Table of mean nearest-neighbour distance and phonon-limited electron mobility at 300 K for crystals of space group Pmc2_1 that contain nitrogen

For 6 crystals of space group Pmc2_1 that contain nitrogen, the mean nearest-neighbour distance and phonon-limited electron mobility at 300 K were calculated with r2SCAN in VASP and are given in the table. For the mobility, the bands were fitted to HSE06 in VASP, and the electron–phonon couplings come from a GGA in Quantum ESPRESSO. The formula alone determines the mean atomic mass given in the table.

| crystal | mean atomic mass (u) | mean nearest-neighbour distance (Å) | electron mobility at 300 K (cm²/(V s)) |
|---|---|---|---|
| AlBPN | 21 | 1.76 | 105.03 |
| Ga2PN | 46 | 2.07 | 1535.87 |
| InAlN2 | 42 | 1.96 | 744.73 |
| AlBN2 | 16 | 1.66 | 97.77 |
| GaAlN2 | 31 | 1.90 | 964.28 |
| Al2PN | 25 | 2.02 | 796.16 |

Phonon-limited electron mobility at 300 K ranges from 97.77 cm²/(V s) for AlBN2 to 1535.87 cm²/(V s) for Ga2PN. Where the mean nearest-neighbour distance is larger, the phonon-limited electron mobility at 300 K is mostly higher too. InAlN2 goes against this: its mean nearest-neighbour distance is larger than that of GaAlN2 (1.96 Å against 1.90 Å), yet its phonon-limited electron mobility at 300 K is lower (744.73 cm²/(V s) against 964.28 cm²/(V s)).